The table lists the density of states near the Fermi level and volume per atom of 9 crystals that contain germanium, calculated with PW91 in SIESTA 5.4.2.

| crystal | structure | DOS within 0.2 eV of the Fermi level (states/eV per atom) | volume per atom (Å³) |
|---|---|---|---|
| Ca3GeP | Pm-3m | 0.92 | 31.11 |
| Ca3GeN | Pm-3m | 0.75 | 22.36 |
| LiMg2Ge | Heusler | 0.49 | 19.41 |
| SiGe | NiAs type | 0.37 | 18.79 |
| PdIrGe | P4/nmm | 0.74 | 16.22 |
| Pd2SiGe | Pmn2_1 | 0.26 | 16.03 |
| Si2GeC | Pm | 0.06 | 16.01 |
| LiPd2Ge | Heusler | 0.45 | 14.24 |
| CoNiGe2 | Pmn2_1 | 0.41 | 13.59 |

A higher density of states near the Fermi level is mostly accompanied by a larger volume per atom in this table. LiPd2Ge and SiGe do not follow this trend. LiPd2Ge has the higher density of states near the Fermi level (0.45 states/eV per atom against 0.37 states/eV per atom), but its volume per atom is smaller (14.24 Å³ against 18.79 Å³). PW91 usually gives volumes slightly larger than measured, and therefore densities slightly too low.